**Computed density, band gap and mean nearest-neighbour distance: crystals that contain bismuth**

PBE+D3 calculations in CP2K 2026.2 give the density, band gap and mean nearest-neighbour distance shown below for 15 crystals that contain bismuth. The column of mean atomic mass needs no calculation, since the formula fixes it.

| crystal | mean atomic mass (u) | density (g/cm³) | band gap (eV) | mean nearest-neighbour distance (Å) |
|---|---|---|---|---|
| NaBiSe2 (R-3m) | 97.48 | 6.00 | 1.04 | 2.9844 |
| NaBiSe2 (P4/mmm) | 97.48 | 6.19 | 0.00 | 2.8983 |
| InBiSb6Te12 (Pm) | 129.28 | 6.49 | 0.00 | 3.0481 |
| ZnBi2S4 (I-42d) | 87.37 | 5.57 | 1.18 | 2.4942 |
| Bi4Sb (I4/mmm) | 191.54 | 10.43 | 0.00 | 3.3559 |
| Bi3SbTe6 (R3m) | 151.43 | 7.31 | 0.15 | 3.1125 |
| NaBiS2 (R-3m) | 74.02 | 5.11 | 1.38 | 2.8708 |
| BiSb3Te6 (Cm) | 133.99 | 6.66 | 0.00 | 3.0703 |
| Ba2ZnBi2 (Ibam) | 151.60 | 6.54 | 0.00 | 3.1149 |
| Bi2Sb2Te3S3 (Cm) | 114.05 | 6.46 | 0.43 | 2.8809 |
| BiSbTe2 (P3m1) | 146.48 | 7.22 | 0.00 | 3.0873 |
| Al4BiAs3 (P3m1) | 67.71 | 4.42 | 0.00 | 2.5085 |
| Bi4AsTe4I (C2/m) | 154.81 | 7.53 | 0.00 | 3.0888 |
| Bi2Sb2Se3S3 (Cm) | 99.46 | 6.18 | 0.37 | 2.8020 |
| Bi2Se2S (R-3m) | 121.59 | 7.18 | 0.16 | 2.9000 |

The largest mean nearest-neighbour distance belongs to Bi4Sb (3.3559 Å), the smallest to ZnBi2S4 (2.4942 Å). Crystals whose mean nearest-neighbour distance is larger tend to have a higher mean atomic mass as well. Compared with Bi2Sb2Te3S3, NaBiSe2 (R-3m) has a larger mean nearest-neighbour distance (2.9844 Å, 2.8809 Å) and still a lower mean atomic mass (97.48 u, 114.05 u).